The table below lists the gap between filled and empty levels and maximum atomic spin moment of 7 point defects in crystals that contain indium, all calculated with HSE06@PBE in GPAW. We did not relax the structures with the same method. They had been relaxed with PBE before these calculations.

| crystal | crystal structure | defect | gap between filled and empty levels (eV) | max. spin moment of an atom (μB) |
|---|---|---|---|---|
| InTeI | – | 12.5% Sb, sheet | 0.9 | 0.182 |
| InAlN2 | P3m1 | N interstitial, cell of 37 atoms | 1.2 | 0.221 |
| Ga3InN4 | Pm | Ga vacancy (site 3 of 3), cell of 31 atoms | 0.6 | 0.229 |
| GaInN2 | P-4m2 | In vacancy, cell of 31 atoms | 0.5 | 0.230 |
| AlIn3N4 | Pm | In vacancy (site 2 of 3), cell of 31 atoms | 0.5 | 0.239 |
| GaInS3 | Cm | 25% Cd | 1.1 | 0.301 |
| AlIn3O6 | R3 | In vacancy (site 1 of 3), cell of 39 atoms | 0.9 | 0.312 |

If we split the table into the 4 crystals that contain nitrogen and the rest, the mean gap between filled and empty levels comes out at 0.7 eV and 1.0 eV respectively. For this set of crystals there is no obvious connection between the maximum atomic spin moment and the gap between filled and empty levels.